Mean nearest-neighbour distance and work function calculated for films with (110) faces that contain oxygen

The mean nearest-neighbour distance and work function of 10 films with (110) faces that contain oxygen are listed in the table below. All values were calculated at the PBE level with CP2K 2026.2.

```
crystal        crystal structure                    film  mean nearest-neighbour distance (Å)  work function (eV)
NbO(110)                       –  8 Å, Nb at the surface                               2.0709                3.41
NbSbO2(110)                    –  8 Å, Sb at the surface                               2.0512                3.57
Mg2Cd3O5(110)                  –  8 Å, Mg at the surface                               2.1964                4.36
NbWO2(110)                     –   8 Å, W at the surface                               2.0821                4.42
ZnCdO2(110)               P4/mmm                   4.6 Å                               2.1694                4.82
CdO(110)                       –  8 Å, Cd at the surface                               2.3193                4.83
NbRuO2(110)                    –  8 Å, Ru at the surface                               2.0253                4.93
Cd3Hg2O5(110)                  –  8 Å, Hg at the surface                               2.3344                5.41
WO2(110)                P4_2/mnm                   3.5 Å                               1.9630                5.66
HfO2(110)               P4_2/mnm                   3.5 Å                               2.0341                5.83
```

- When the work function is compared with the mean nearest-neighbour distance, no clear pattern emerges.
- Nearly the same mean nearest-neighbour distance is calculated for NbO(110) (2.0709 Å) and NbWO2(110) (2.0821 Å), while the values of the work function, 3.41 eV and 4.42 eV, are clearly different.
- The 4 crystals that contain niobium have a mean work function of 4.08 eV, compared with 5.15 eV for the others.
- The smallest work function is obtained for NbO(110), with 3.41 eV, and the largest for HfO2(110), with 5.83 eV.